Below are the band gap, mean nearest-neighbour distance, electronic permittivity and density of 8 crystals that contain oxygen. All values come from calculations with LDA in VASP.

| crystal | structure | band gap (eV) | mean nearest-neighbour distance (Å) | electronic relative permittivity | density (g/cm³) |
|---|---|---|---|---|---|
| TiO2 | P3_221 | 3.419 | 1.796 | 3.694 | 2.29 |
| SiGe3O8 | Immm | 2.562 | 1.819 | 4.022 | 5.87 |
| HfGeO4 | I-4m2 | 3.228 | 1.913 | 4.186 | 7.29 |
| Lu2O3 | P-3m1 | 4.478 | 2.174 | 4.397 | 11.17 |
| ScAlO3 | R-3c | 3.973 | 1.895 | 4.616 | 4.35 |
| HfO2 | P2_1/c | 3.926 | 2.054 | 4.920 | 10.56 |
| NaTaO3 | P4/mbm | 2.244 | 2.067 | 5.375 | 7.22 |
| LaTaO4 | P-4m2 | 1.851 | 2.151 | 6.271 | 8.84 |

Where the mean nearest-neighbour distance is larger, the electronic permittivity is usually higher too. The tendency does not hold for Lu2O3 and HfO2. Of the two, Lu2O3 has the larger mean nearest-neighbour distance (2.174 Å against 2.054 Å), while its electronic permittivity is lower: 4.397 against 4.920.

With LDA, calculated band gaps usually come out smaller than measured values.